## Calculated Fermi velocity, density of states near the Fermi level and density: crystals that contain rhodium

Calculations with PBE in VASP gave Fermi velocity, density of states near the Fermi level and density for 16 crystals that contain rhodium. The table collects the results.

| crystal | structure | mean Fermi velocity (×10⁵ m/s) | DOS within 0.2 eV of the Fermi level (states/eV per atom) | density (g/cm³) |
|---|---|---|---|---|
| Al2NiRh | P3m1 | 3.8 | 0.65 | 6.4 |
| RhGe | zinc blende | 8.1 | 0.41 | 7.0 |
| LiGa2Rh | Heusler | 7.8 | 0.41 | 7.4 |
| LiIn2Rh | Heusler | 8.8 | 0.38 | 8.1 |
| Mn2PdRh | P4/mmm | 3.7 | 0.55 | 9.0 |
| Co3Rh | R-3m | 2.9 | 1.24 | 9.7 |
| CoRh | P3m1 | 2.8 | 1.36 | 10.6 |
| Al2RhIr | Heusler | 4.4 | 0.32 | 10.6 |
| RhMo | R-3m | 5.8 | 0.94 | 11.1 |
| CoRhRu | Imm2 | 3.4 | 1.24 | 11.3 |
| NiRhRu2 | P3m1 | 3.2 | 1.27 | 11.4 |
| RhRu3 | P-6m2 | 5.2 | 0.89 | 12.2 |
| HfRh3 | Cu3Au type | 4.2 | 0.90 | 13.2 |
| RhW | CsCl type | 3.9 | 1.73 | 15.5 |
| NiPt2Rh | P3m1 | 2.9 | 1.69 | 16.0 |
| PtRh | P4/mmm | 3.9 | 1.84 | 16.7 |

The density ranges from 6.4 g/cm³ for Al2NiRh to 16.7 g/cm³ for PtRh. In most pairs of crystals, the one with the higher density of states near the Fermi level also has the higher density.

Compare Al2NiRh with Al2RhIr. The density of states near the Fermi level of Al2NiRh is higher: 0.65 states/eV per atom against 0.32 states/eV per atom. The density of Al2NiRh is lower: 6.4 g/cm³ against 10.6 g/cm³. CoRh and HfRh3 form another exception. CoRh has the higher density of states near the Fermi level of the two, at 1.36 states/eV per atom against 0.90 states/eV per atom. Its density, however, is lower than that of HfRh3, at 10.6 g/cm³ against 13.2 g/cm³.